This table gives calculated volume per atom, longitudinal speed of sound and shear modulus of 16 elemental crystals. The calculations were done with PBE in VASP.

| crystal | structure | volume per atom (Å³) | longitudinal speed of sound (km/s) | shear modulus (GPa) |
|---|---|---|---|---|
| Tl | bcc | 31.4 | 1.8 | 6 |
| Ba | bcc | 63.1 | 2.1 | 6 |
| Bi | R-3m | 36.8 | 2.2 | 11 |
| Pm | fcc | 34.5 | 3.0 | 21 |
| Au | Cmcm | 18.0 | 3.0 | 22 |
| Sb | Pm-3m | 30.2 | 3.6 | 23 |
| Au | hcp | 18.0 | 3.1 | 23 |
| Ge | P4_32_12 | 21.5 | 4.4 | 43 |
| Si | Cmcm | 22.0 | 8.2 | 48 |
| Si | C2/m | 21.2 | 8.4 | 54 |
| Hf | P6/mmm | 22.2 | 3.8 | 61 |
| Si | diamond | 20.4 | 8.7 | 63 |
| Mn | I4/mmm | 11.5 | 5.8 | 90 |
| W | Pm-3n | 16.4 | 5.1 | 136 |
| Tc | hcp | 14.4 | 6.6 | 141 |
| C | P6_3/mmc | 5.7 | 18.0 | 524 |

- The highest longitudinal speed of sound belongs to C with 18.0 km/s, the lowest longitudinal speed of sound to Tl with 1.8 km/s.
- Most crystals with a higher longitudinal speed of sound also have a higher shear modulus, with some exceptions.
- Compare Si (C2/m) and W. With 8.4 km/s, the longitudinal speed of sound of Si (C2/m) is higher than the 5.1 km/s of W, yet its shear modulus, 54 GPa, is lower than 136 GPa.
- Averaged over the 3 crystals that contain silicon, the longitudinal speed of sound is 8.4 km/s. For the remaining crystals it is 4.8 km/s.